# Calculated shear modulus and transverse speed of sound for crystals that contain ruthenium

The table below lists the shear modulus and transverse speed of sound of 11 crystals that contain ruthenium, calculated with PET-OMat-S in UPET.

| crystal | structure | shear modulus (GPa) | transverse speed of sound (km/s) |
|---|---|---|---|
| Sc5RuN6 | P-3m1 | 112 | 4.7 |
| Fe3RuSi4 | R3 | 118 | 4.2 |
| Al6NiRh2Ru3 | Cmmm | 101 | 3.7 |
| VRuSi | P-62m | 81 | 3.3 |
| TiNbRuN3 | P3m1 | 85 | 3.3 |
| CoNiRu2 | P3m1 | 116 | 3.3 |
| TaRuC2 | P4/mmm | 100 | 2.9 |
| NbCrRu4N6 | P-3m1 | 71 | 2.8 |
| Li4NiRu3O8 | R-3m | 45 | 2.8 |
| Sc2Pd3Ru3C2 | P-4m2 | 51 | 2.4 |
| CrRuN2 | P3m1 | 33 | 2.2 |

The highest shear modulus belongs to Fe3RuSi4, and the lowest to CrRuN2. A higher transverse speed of sound tends to come with a higher shear modulus in this table. Al6NiRh2Ru3 and CoNiRu2 go against this: Al6NiRh2Ru3 has a transverse speed of sound of 3.7 km/s and CoNiRu2 one of 3.3 km/s, but the shear modulus is 101 GPa for Al6NiRh2Ru3 and 116 GPa for CoNiRu2, so that of Al6NiRh2Ru3 is lower.